### Crystals of space group Cm: volume per atom, static permittivity, density and refractive index

For a first look at crystals of space group Cm, the table shows the volume per atom, static permittivity, density and refractive index of 7 of them, as calculated with r2SCAN+D3(BJ) in the unnamed code.

| crystal | volume per atom (Å³) | static relative permittivity | density (g/cm³) | long-wavelength refractive index |
|---|---|---|---|---|
| ScAlGa4N6 | 11.6 | 10.20 | 5.2 | 2.323 |
| ScGa2N3 | 12.2 | 11.27 | 5.1 | 2.415 |
| B2AsP | 12.5 | 9.03 | 4.2 | 2.989 |
| GaBP2 | 15.3 | 10.59 | 3.9 | 3.117 |
| WMoSe2S2 | 19.1 | 12.24 | 7.3 | 3.472 |
| Be2IBr3 | 29.0 | 4.08 | 3.7 | 1.757 |
| Be2I3Br | 33.0 | 4.41 | 4.0 | 1.846 |

There is a tendency here: a higher density usually goes along with a higher static permittivity. Here is one case that does not fit: the density is 4.2 g/cm³ for B2AsP and 3.9 g/cm³ for GaBP2, while the static permittivity is 9.03 for B2AsP and 10.59 for GaBP2, so B2AsP has the lower static permittivity of the two. Of all the crystals in the table, WMoSe2S2 has the highest density, 7.3 g/cm³, and Be2IBr3 has the lowest, 3.7 g/cm³.